### Worked example: volume per atom, lattice parameter b and lattice parameter c of crystals of space group P2/m that contain silicon

The table lists the volume per atom, lattice parameter b and lattice parameter c of 6 crystals of space group P2/m that contain silicon. All values were calculated with LDA in the unnamed plane-wave code.

\begin{tabular}{lrrr}
\hline
crystal & volume per atom (Å³) & b (Å) & c (Å) \\
\hline
CoPt2RuSi8 & 14.471 & 3.8919 & 6.935 \\
CoPd2RuSi8 & 14.353 & 3.8866 & 6.897 \\
Si3Ge & 20.229 & 3.8570 & 6.671 \\
CoIr2RuSi8 & 14.182 & 3.8290 & 6.899 \\
Co2PdIrSi8 & 13.653 & 3.8217 & 6.842 \\
CoNi2RuSi8 & 12.995 & 3.7716 & 6.639 \\
\hline
\end{tabular}

The lattice parameter b and the lattice parameter c mostly rise together. A crystal with a larger lattice parameter b usually has a larger lattice parameter c. The trend has exceptions. One is CoPd2RuSi8. Its lattice parameter b is 3.8866 Å, above the 3.8290 Å of CoIr2RuSi8. But its lattice parameter c, 6.897 Å, is smaller than the 6.899 Å of CoIr2RuSi8. Going down the group in CoNi2RuSi8 6.639 Å, CoPd2RuSi8 6.897 Å, CoPt2RuSi8 6.935 Å, the lattice parameter c rises step by step. CoPt2RuSi8 has the largest lattice parameter c in the table, 6.935 Å. The smallest lattice parameter c belongs to CoNi2RuSi8, with 6.639 Å.